**Computed net spin moment per atom and density of states near the Fermi level of selected films with (100) faces**

Listed here are 9 films with (100) faces together with their net spin moment per atom and density of states near the Fermi level, each obtained from a PBEsol calculation in VASP.

| crystal | crystal structure | film | net moment per atom (μB) | DOS within 0.2 eV of the Fermi level (states/eV per atom) |
|---|---|---|---|---|
| CoRh2Ru(100) | – | 8 Å, Ru at the surface | 0.426 | 1.5 |
| CoRu3(100) | Imm2 | 4.0 Å | 0.433 | 1.4 |
| Ta5V3Pd(100) | – | 10 Å, V at the surface | 0.449 | 1.3 |
| Fe2Ni3(100) | – | 7 Å, Fe at the surface | 1.509 | 1.1 |
| LaYFe2Si2(100) | – | 8 Å, Y at the surface | 0.365 | 0.8 |
| RbMnSb(100) | P4/nmm | 11.5 Å | 1.333 | 0.7 |
| MgMnGe(100) | P4/nmm | 9.6 Å | 0.738 | 0.7 |
| Mn2PtRuP2(100) | Pmn2_1 | 7.3 Å | 1.036 | 0.7 |
| TiVO4(100) | I-4m2 | 7.5 Å | 0.119 | 0.4 |

In this table, the net spin moment per atom and the density of states near the Fermi level show no clear relation to each other.